### The minimum direct gap, electron affinity and ionisation energy of films with (100) faces

Using VASP and HSEsol, we obtained the minimum direct gap, electron affinity and ionisation energy of 9 films with (100) faces, listed in the table that follows. The geometries used throughout were relaxed beforehand with r2SCAN, a different method from the one used for the properties.

\begin{tabular}{lrrrrr}
\hline
crystal & crystal structure & film & minimum direct gap (eV) & electron affinity (eV) & ionisation energy (eV) \\
\hline
HfTiO4(100) & I-4m2 & 3.9 Å & 5.659 & 3.0 & 8.38 \\
Sr2TiSnO6(100) & I4/m & 8.4 Å & 3.929 & 3.4 & 7.34 \\
SrBiIO2(100) & Cmcm & 11.7 Å & 2.555 & 4.3 & 6.81 \\
ScIn2N3(100) & Cmc2\_1 & 16.0 Å & 2.363 & 4.0 & 6.20 \\
Ag2HgSiTe4(100) & I-42m & 15.7 Å & 1.216 & 4.7 & 5.89 \\
AlIn2As3(100) & I-4m2 & 10.5 Å & 1.546 & 4.1 & 5.42 \\
Sc2GeTe4(100) & I-4m2 & 5.8 Å & 1.835 & 3.9 & 5.35 \\
GaIn2SbAs2(100) & Imm2 & 8.6 Å & 1.567 & 3.7 & 5.31 \\
YSc2InN4(100) & I4/mmm & 4.6 Å & 2.139 & 2.0 & 4.13 \\
\hline
\end{tabular}

At the top end of the minimum direct gap values sits HfTiO4(100) with 5.659 eV. At the bottom end is Ag2HgSiTe4(100) with 1.216 eV. As a rule, though not a strict one, the minimum direct gap increases along with the ionisation energy.

Ag2HgSiTe4(100) and YSc2InN4(100) run against this pattern. Ag2HgSiTe4(100) has the higher ionisation energy (5.89 eV vs. 4.13 eV), and still its minimum direct gap, 1.216 eV, is smaller than the 2.139 eV found for YSc2InN4(100). Splitting the table, we find a mean minimum direct gap of 4.048 eV for the 3 crystals that contain oxygen and of 1.778 eV for all others.